The calculations used PBE+D3 as implemented in CP2K. They were carried out for 9 crystals that contain tellurium. The table gives the resulting elastic constant C33, shear modulus, Debye temperature and elastic constant C13.

```
crystal     structure  C33 (GPa)  shear modulus (GPa)  elastic Debye temperature (K)  C13 (GPa)
ZnHg2Te3        I-4m2         55                   14                          148.7       37.1
GaAgTe2         I-42d         57                   16                          176.4       40.0
LiSbTe2          R-3m         58                   23                          219.6       22.2
CdTe         wurtzite         66                   12                          147.3       27.5
HgTe         wurtzite         66                   11                          120.7       26.7
AlInCu2Te4        I-4         71                   20                          208.0       43.7
Hg3TeSeS         P3m1         74                   10                          124.6       34.4
Cd3TeSeS         P3m1         77                   12                          164.8       35.0
Cd5Hg2TeS6        R3m         84                   14                          175.2       38.1
```

In most pairs of crystals, the one with the higher shear modulus also has the higher Debye temperature. Compare ZnHg2Te3 with Cd3TeSeS. ZnHg2Te3 has the higher shear modulus of the two, 14 GPa against 12 GPa. Its Debye temperature is still lower, 148.7 K against 164.8 K. This pair is an exception. The highest Debye temperature in the table belongs to LiSbTe2, with 219.6 K. The lowest belongs to HgTe, with 120.7 K.